The change in volume per atom and density of states near the Fermi level of point defects in crystals that contain molybdenum

The table below lists the change in volume per atom and density of states near the Fermi level of 6 point defects in crystals that contain molybdenum. I calculated all values with WC in GPAW.

| crystal | crystal structure | defect | change in volume (%) | DOS within 0.4 eV of the Fermi level (states/eV per atom) |
|---|---|---|---|---|
| MoSiC2 | P3m1 | 25% Nb | 1.318 | 0.305 |
| MoB2 | P6/mmm | 25% Nb | 1.235 | 0.443 |
| ScTaMo4 | F-43m | 25% W | 0.574 | 0.536 |
| MoP | WC type | 25% S | -0.033 | 0.400 |
| HfMoCO | P3m1 | 25% Nb | -1.227 | 0.426 |
| TaWMo2P4 | Pmm2 | 25% B | -5.251 | 0.405 |

The density of states near the Fermi level tells me little about the change in volume per atom here. The two do not seem to be related in any clear way. The densities of states near the Fermi level range from 0.305 states/eV per atom for MoSiC2 with 25% Nb up to 0.536 states/eV per atom for ScTaMo4 with 25% W.